### Memo on elastic constant C44 and volume per atom of crystals of four elements

The table below lists the elastic constant C44 and volume per atom of 18 crystals of four elements, which I calculated with SevenNet-0 in SevenNet 0.13.0.

| crystal | structure | C44 (GPa) | volume per atom (Å³) |
|---|---|---|---|
| MnInAsSe | R3m | 13.69 | 27.935 |
| La2NiSiO6 | P4/mmm | 65.23 | 11.313 |
| RbKSn2O3 | R-3m | 5.35 | 23.386 |
| Mg4SiGeO8 | I-4 | 61.72 | 12.119 |
| CaZrO2F2 | R3m | 67.16 | 12.798 |
| ZrHfGe2O8 | I-4 | 66.28 | 10.685 |
| Cd6Te3SeS2 | P31m | 9.11 | 31.746 |
| Na2Li2I2O | I4/mmm | 8.38 | 22.782 |
| Na2Li2TeSe | R3m | 12.66 | 25.553 |
| SnPb4Se3S2 | R-3m | 33.21 | 28.426 |
| TiCr2MoC2 | P4mm | 36.68 | 10.795 |
| Al2CoCuRu2 | P4/mmm | 95.81 | 12.997 |
| Zn2SiSnO6 | R3 | 86.67 | 10.196 |
| TiNbCN | P3m1 | 73.52 | 10.806 |
| CoNiPtSi6 | P3m1 | 15.37 | 14.049 |
| BaHfFe2Si2 | P4mm | 26.27 | 20.088 |
| Mg2Cu2CO | R3m | 23.07 | 11.810 |
| BaSrRu2O6 | Fm-3m | 63.36 | 13.042 |

The data show an inverse link between volume per atom and elastic constant C44, although some crystals may not follow it. An example against the trend: Al2CoCuRu2 has a larger volume per atom than TiCr2MoC2, 12.997 Å³ compared with 10.795 Å³, and still a higher elastic constant C44, 95.81 GPa compared with 36.68 GPa.

A further counterexample is SnPb4Se3S2 compared with Na2Li2I2O. The volume per atom of SnPb4Se3S2 is larger (28.426 Å³ vs. 22.782 Å³), while its elastic constant C44 of 33.21 GPa is higher than the 8.38 GPa I computed for Na2Li2I2O. The 4 crystals that contain selenium have a mean volume per atom of 28.415 Å³. For the others the mean is 14.062 Å³.